Crystals that contain sulfur, with density and volume per atom

Listed: density and volume per atom of 13 crystals that contain sulfur, computed with PBEsol in GPAW. No calculation was needed for the mean atomic mass, which follows directly from the formula.

```
crystal      structure  mean atomic mass (u)  density (g/cm³)  volume per atom (Å³)
Hg4Pb2Te3S3       P3m1                   141             7.09                  33.1
SnPb2TeS2         Imm2                   121             7.29                  27.5
HgPbS2            R-3m                   118             8.57                  22.9
VTl3Se2S2         Fmm2                   111             6.87                  26.8
ZnCd2Te2S        I-4m2                    96             5.59                  28.6
Ag2S          P6_3/mmc                    83             8.12                  16.9
GaBiS3          P2_1/m                    75             4.85                  25.7
ZnCu2PbS4          I-4                    66             5.41                  20.2
BeCd3SeS3         P3m1                    65             4.76                  22.7
ZrHfSi2S2         Imma                    65             6.58                  16.4
InSbS4            Cmmm                    61             4.33                  23.3
Ge3SeS2           P2/m                    60             5.05                  19.8
GaMo4S8          F-43m                    55             5.20                  17.4
```

The density ranges from 4.33 g/cm³ for InSbS4 to 8.57 g/cm³ for HgPbS2. A higher density mostly goes with a higher mean atomic mass here. Compare GaMo4S8 (density 5.20 g/cm³, mean atomic mass 55 u) with BeCd3SeS3 (density 4.76 g/cm³, mean atomic mass 65 u). GaMo4S8 has the higher density, yet the lower mean atomic mass. BeCd3SeS3 is less dense than GaMo4S8, although its atoms are heavier. This is explained by the room they take up: the volume per atom is 22.7 Å³ for BeCd3SeS3 against 17.4 Å³ for GaMo4S8. Density is mean atomic mass divided by volume per atom. A further exception is found for ZrHfSi2S2 and GaBiS3: ZrHfSi2S2 has the higher density (6.58 g/cm³ against 4.85 g/cm³), yet its mean atomic mass is lower than that of GaBiS3 (65 u against 75 u). GaBiS3 has the heavier atoms but is still less dense than ZrHfSi2S2. Its atoms take up more room (25.7 Å³ against 16.4 Å³ per atom), and density is mean atomic mass over volume per atom. That explains the difference. A mean density of 7.09 g/cm³ is found for the 4 crystals that contain lead, against 5.71 g/cm³ for the rest.